Computed values for crystals that contain yttrium: effective hole mass, effective electron mass and minimum direct gap

The table below lists the effective hole mass, effective electron mass and minimum direct gap of 11 crystals that contain yttrium, all calculated with AM05 in VASP. The atomic positions and cell shapes were optimized in advance with another method, PBE.

| crystal | hole mass (mₑ) | electron mass (mₑ) | minimum direct gap (eV) |
|---|---|---|---|
| YSc6InN8 (C2/m) | 0.379 | 0.3 | 0.348 |
| LuYAl2O6 (P-3m1) | 1.229 | 0.4 | 3.822 |
| YGa4N5 (Immm) | 0.293 | 0.4 | 0.525 |
| YAl4N5 (Immm) | 0.443 | 0.4 | 1.770 |
| LuYAl2O6 (P4/mmm) | 0.742 | 0.5 | 3.535 |
| La2YAl3O9 (Cmmm) | 0.856 | 0.5 | 3.424 |
| LiYTeSe (P3m1) | 0.359 | 0.5 | 1.826 |
| Cs2YAgF6 (Fm-3m) | 2.455 | 0.6 | 3.583 |
| LuYAl2O6 (Imm2) | 0.989 | 0.8 | 4.455 |
| LaY2ScO6 (R3) | 1.671 | 0.9 | 4.443 |
| YScAl2O6 (Imm2) | 1.157 | 1.5 | 3.795 |

Crystals with a larger effective hole mass tend to have a larger minimum direct gap as well, although the relation is not strict. The comparison of Cs2YAgF6 with LuYAl2O6 (Imm2) runs against this pattern. Although Cs2YAgF6 has a larger effective hole mass (2.455 mₑ versus 0.989 mₑ), its minimum direct gap of 3.583 eV is smaller than that of LuYAl2O6 (Imm2) (4.455 eV).